Computed values of mean nearest-neighbour distance, longitudinal speed of sound and Debye temperature for crystals that contain oxygen

The following values of mean nearest-neighbour distance, longitudinal speed of sound and Debye temperature were computed for 9 crystals that contain oxygen. All calculations were performed with r2SCAN+rVV10 in the unnamed code.

| crystal | structure | mean nearest-neighbour distance (Å) | longitudinal speed of sound (km/s) | elastic Debye temperature (K) |
|---|---|---|---|---|
| InBO3 | R-3c | 1.534 | 7.154 | 572.80 |
| Y2Si2O7 | P2_1/c | 1.738 | 7.549 | 570.08 |
| MnNiO3 | R-3 | 1.889 | 8.007 | 700.93 |
| WMo2O9 | Cmmm | 1.895 | 8.341 | 655.59 |
| ZrGePb2O6 | Amm2 | 1.977 | 4.610 | 339.29 |
| Ca4SnPbO8 | P2/m | 2.182 | 6.281 | 485.96 |
| Ca2PbO4 | Pbam | 2.215 | 5.755 | 437.21 |
| CsAgO | I4/mmm | 2.346 | 2.703 | 150.96 |
| Ca4P2O | I4/mmm | 2.517 | 7.143 | 513.75 |

The largest mean nearest-neighbour distance in the table is found for Ca4P2O, at 2.517 Å, and the smallest mean nearest-neighbour distance for InBO3, at 1.534 Å. A tendency can be seen in the table: where the mean nearest-neighbour distance is larger, the Debye temperature is usually lower. An exception to this is found in Ca4P2O and ZrGePb2O6. The mean nearest-neighbour distance of Ca4P2O is larger (2.517 Å against 1.977 Å), yet its Debye temperature is higher, at 513.75 K compared with 339.29 K.